**Lead-doped crystals and their change in volume per atom, distance to the site's neighbours and maximum gap near the Fermi level**

Listed here are 8 lead-doped crystals with their change in volume per atom, distance to the site's neighbours and maximum gap near the Fermi level, each obtained from a PBEsol calculation in VASP.

```
crystal,crystal structure,defect,change in volume (%),mean distance to neighbours (Å),max. gap near the Fermi level (eV)
Li3SbS3,R-3,"Pb-doped, cell of 28 atoms",0.3,2.8228,1.898
Al2AsP,R3m,"Pb-doped, −1.2% biaxial strain in the (0001) plane, cell of 28 atoms",1.6,2.6882,0.791
ZnSnP2,I-42d,"Pb-doped, cell of 40 atoms",0.5,2.5969,0.667
LuAgO2,R-3m,"Pb-doped, cell of 28 atoms",1.3,2.3493,1.672
Al2O3,C2/m,"Pb-doped, cell of 30 atoms",6.0,2.2824,2.731
Al4Bi2O9,Pbam,"Pb-doped, cell of 30 atoms",-0.1,2.2759,2.463
ScIn3N4,Pm,"Pb-doped, cell of 32 atoms",1.9,2.2335,0.391
InN,zinc blende,"Pb-doped, cell of 32 atoms",1.2,2.2170,0.257
```

The largest change in volume per atom in the table belongs to Pb-doped Al2O3, at 6.0 %, and the smallest to Pb-doped Al4Bi2O9, at -0.1 %. Across these crystals, distance to the site's neighbours does not follow change in volume per atom in any obvious way.